### Calculated density and mean nearest-neighbour distance of crystals that contain tungsten

For 17 crystals that contain tungsten, the density and mean nearest-neighbour distance below were calculated with PET-MAD-S 1.6 using UPET.

| crystal | density (g/cm³) | mean nearest-neighbour distance (Å) |
|---|---|---|
| TaW (Imma) | 17.9 | 2.770 |
| TaW (Cmm2) | 17.9 | 2.765 |
| ZrW9 (P-6m2) | 17.3 | 2.768 |
| W3Mo (R-3m) | 16.9 | 2.741 |
| W3Mo (Fm-3m) | 16.9 | 2.743 |
| TiTa2W3 (P2/m) | 16.0 | 2.767 |
| Ag2W3 (Fmmm) | 15.5 | 2.724 |
| HfTaW2N4 (Pmm2) | 15.3 | 2.188 |
| Hf2Ta2WC5 (Imm2) | 14.1 | 2.229 |
| InW (CsCl type) | 13.8 | 2.858 |
| V2W (cubic Laves) | 11.3 | 2.598 |
| TiWN (Cm) | 11.3 | 2.064 |
| TaWSi4 (C2/m) | 9.6 | 2.625 |
| GaW4S8 (F-43m) | 7.6 | 2.326 |
| Al2WMoN4 (P3m1) | 7.3 | 1.905 |
| Sr2ZnWO6 (P2_1/c) | 6.9 | 2.059 |
| WSe3 (P4/ncc) | 6.2 | 2.354 |

Crystals with a higher density mostly have a larger mean nearest-neighbour distance. W3Mo (R-3m) is an exception: its density is higher than that of InW (16.9 g/cm³ against 13.8 g/cm³), yet its mean nearest-neighbour distance is smaller (2.741 Å against 2.858 Å). HfTaW2N4 is also an exception: its density is higher than that of TaWSi4 (15.3 g/cm³ against 9.6 g/cm³), yet its mean nearest-neighbour distance, 2.188 Å, is smaller than the 2.625 Å of TaWSi4.